Table lists 15 crystals that contain arsenic with mean nearest-neighbour distance, formation energy and density, calculated with PBE in GPAW. Note on mean atomic mass: derived from the formula only.

| crystal | structure | mean nearest-neighbour distance (Å) | formation energy (eV/atom) | density (g/cm³) | mean atomic mass (u) |
|---|---|---|---|---|---|
| AsSe | rock salt | 2.79 | 0.115 | 5.86 | 77 |
| Zn2GeAsP | P4mm | 2.53 | 0.095 | 4.96 | 62 |
| Sn4Sb3As | Pm-3m | 3.05 | 0.019 | 6.70 | 114 |
| Al2In2BiSbAs2 | Pmm2 | 2.63 | -0.168 | 5.24 | 96 |
| AlIn2Sb2As | Cm | 2.66 | -0.172 | 5.03 | 96 |
| MgCdGe2As4 | I-4 | 2.52 | -0.187 | 4.67 | 73 |
| Al3Ga3Sb4As2 | Pm | 2.59 | -0.222 | 4.59 | 77 |
| CoNiAs2 | P-3m1 | 2.42 | -0.256 | 7.83 | 67 |
| Ga5Sb2As3 | C2 | 2.54 | -0.264 | 5.17 | 82 |
| GaInAs2 | R3m | 2.54 | -0.275 | 5.20 | 84 |
| Ga4SbAs3 | Pmm2 | 2.52 | -0.289 | 5.11 | 78 |
| Al2Ga2InSbAs4 | Cm | 2.52 | -0.319 | 4.66 | 73 |
| InTlAsCl | Fmmm | 2.85 | -0.368 | 5.99 | 107 |
| TaAs | I4_1md | 2.62 | -0.539 | 12.04 | 128 |
| BaPd2As2 | C2/m | 2.74 | -0.742 | 7.56 | 100 |

Crystals with a larger mean nearest-neighbour distance mostly have a higher mean atomic mass as well. AsSe vs TaAs: the mean nearest-neighbour distance of AsSe is larger (2.79 Å vs 2.62 Å), its mean atomic mass lower (77 u vs 128 u). Contrary to the trend. Range of mean nearest-neighbour distance: from 2.42 Å for CoNiAs2 to 3.05 Å for Sn4Sb3As.